The table lists the effective electron mass and band gap of 12 crystals that contain aluminium, calculated with vdW-DF-C09 in SIESTA. Relaxation of the structures was done separately, with r2SCAN, before the present calculations. The mean atomic mass is not a computed result. It follows from the chemical formula.

```
crystal	structure	electron mass (mₑ)	band gap (eV)	mean atomic mass (u)
Al3Ga3In2As8	C2	0.1	0.5	69.9
Al5GaIn2As8	Imm2	0.1	0.8	64.6
Al3InAs4	Amm2	0.1	1.3	61.9
Al7InSb3As2P3	Pm	0.3	0.5	57.0
Al8Sb3As2P3	Pm	0.3	0.6	51.5
Y2Sc2AlInN6	Cm	0.4	0.8	41.1
Y2Al3InN6	C2/m	0.4	1.3	38.1
Y2ScAl2InN6	C2/m	0.4	1.0	39.6
ZrAl2PbO6	R32	1.3	2.1	44.8
CaZrAl2O6	R32	1.4	3.7	28.1
SrZrAl2O6	R32	1.4	3.5	32.9
BaZrAl2O6	R32	1.4	3.0	37.9
```

The band gap and the mean atomic mass broadly move in opposite directions across the table. The trend does not hold for Al3InAs4 against Y2Sc2AlInN6. Although Al3InAs4 has a larger band gap, 1.3 eV compared with 0.8 eV, its mean atomic mass of 61.9 u is higher than the 41.1 u of Y2Sc2AlInN6. Whether each of these crystals can be synthesised is not established by such calculations. Some of them exist only on paper.